Summary of Debye temperature, Young's modulus and volume per atom in crystals that contain manganese

For 21 crystals that contain manganese, Debye temperature, Young's modulus and volume per atom were calculated with PET-OMat-S in UPET and are tabulated below.

| crystal | structure | elastic Debye temperature (K) | Young's modulus (GPa) | volume per atom (Å³) |
|---|---|---|---|---|
| Mn4BC | Pbcm | 597.71 | 276.3 | 8.7 |
| MnFe2Co | R3m | 522.17 | 251.2 | 10.4 |
| Mn2Fe5Co | C2/m | 468.50 | 209.7 | 11.3 |
| MnFe2Co2 | C2/m | 466.68 | 207.3 | 11.5 |
| Mn2Co3Pt3 | Pmm2 | 335.17 | 185.2 | 13.1 |
| MnFe2Co7Pt2 | Pmm2 | 355.89 | 175.2 | 12.0 |
| MgMn6Al3As3 | P-6m2 | 471.27 | 173.8 | 14.4 |
| MnAl2 | P4/mmm | 556.90 | 165.8 | 16.0 |
| MnNi2Cu2 | I4/mmm | 390.38 | 156.8 | 11.6 |
| Ba2MnMoO6 | Fm-3m | 431.07 | 154.5 | 14.2 |
| MnFe3 | C2/m | 406.67 | 148.5 | 11.0 |
| LaMnCoGe2 | I-4m2 | 329.60 | 126.9 | 18.0 |
| TiVMnCu | P4mm | 364.92 | 123.8 | 13.1 |
| Mn2TeS | R-3m | 296.18 | 83.0 | 19.1 |
| MnF2 | rutile | 389.64 | 78.1 | 13.8 |
| MnAuSi | half-Heusler | 214.29 | 66.5 | 18.1 |
| MnCrSe2 | P-3m1 | 267.26 | 65.8 | 18.9 |
| CaMnPb | P4/nmm | 215.67 | 60.1 | 26.2 |
| MnCu2SnSe2S2 | P-42_1m | 249.29 | 57.4 | 22.3 |
| MnCuTe2 | P4/mmm | 199.80 | 52.9 | 22.1 |
| MnSe | wurtzite | 222.85 | 44.6 | 26.1 |

The Young's modulus spans from 44.6 GPa for MnSe to 276.3 GPa for Mn4BC. Crystals whose volume per atom is larger tend to have a lower Young's modulus. This does not hold for Mn2Co3Pt3 and MnFe3. Although Mn2Co3Pt3 has the larger volume per atom (13.1 Å³ against 11.0 Å³), its Young's modulus of 185.2 GPa is higher than the 148.5 GPa of MnFe3. MnAl2 is another exception: its volume per atom is larger than that of TiVMnCu (16.0 Å³ against 13.1 Å³), yet its Young's modulus is higher (165.8 GPa against 123.8 GPa). Mean Young's modulus: 55.9 GPa for the 3 crystals that contain selenium, 149.8 GPa for the others.